Table of c-axis phonon-limited resistivity at 300 K, electron mean free path at 300 K, basal-plane product of resistivity and mean free path and c-axis Drude plasma energy for crystals of space group R-3m

The table lists the c-axis phonon-limited resistivity at 300 K, electron mean free path at 300 K, basal-plane product of resistivity and mean free path and c-axis Drude plasma energy of 10 crystals of space group R-3m, calculated with r2SCAN in the unnamed plane-wave code.

| crystal | c-axis phonon-limited resistivity at 300 K (μΩ cm) | electron mean free path at 300 K (nm) | basal-plane product of resistivity and mean free path (×10⁻¹⁶ Ω m²) | c-axis Drude plasma energy (eV) |
|---|---|---|---|---|
| Sc2GeS | 30 | 14 | 31.06 | 2.5 |
| Sc2AsSe | 22 | 8 | 13.93 | 4.1 |
| TiAlC2 | 23 | 7 | 7.46 | 4.6 |
| Cu | 2 | 37 | 6.71 | 8.9 |
| Ta2Al3Pt | 16 | 9 | 16.70 | 4.2 |
| Sc2SeS | 99 | 4 | 14.15 | 2.5 |
| Hf2InC | 44 | 16 | 14.79 | 2.2 |
| Ti2C | 50 | 5 | 10.10 | 3.0 |
| Au | 4 | 26 | 8.31 | 8.9 |
| Hf2C | 52 | 4 | 11.54 | 3.6 |

Across the table, the electron mean free path at 300 K tends to be shorter in crystals whose c-axis phonon-limited resistivity at 300 K is higher. The tendency does not hold for Hf2InC and Sc2AsSe. Although the c-axis phonon-limited resistivity at 300 K of Hf2InC, 44 μΩ cm, is higher than that of Sc2AsSe, 22 μΩ cm, its electron mean free path at 300 K of 16 nm is longer than the 8 nm of Sc2AsSe.